Elemental crystals: net spin moment per atom and Fermi velocity

We calculated the net spin moment per atom and Fermi velocity of 8 elemental crystals. The method was PBEsol. The calculations ran in Quantum ESPRESSO 7.5.

```
crystal,structure,net moment per atom (μB),mean Fermi velocity (×10⁵ m/s)
Ni,P6/mmm,0.634,1.6
Ni,P6_3/mmc,0.633,2.1
Ni,Cmcm,0.664,2.4
Co,Cmcm,1.650,3.1
Co,bcc,1.742,3.2
Co,P6_3/mmc,1.614,3.4
Co,I4/mmm,1.710,3.5
Fe,fcc,0.000,3.8
```

Sort the crystals by Fermi velocity. The net spin moment per atom then follows no clear trend. The net spin moment per atom ranges from 0.000 μB for Fe to 1.742 μB for Co (bcc).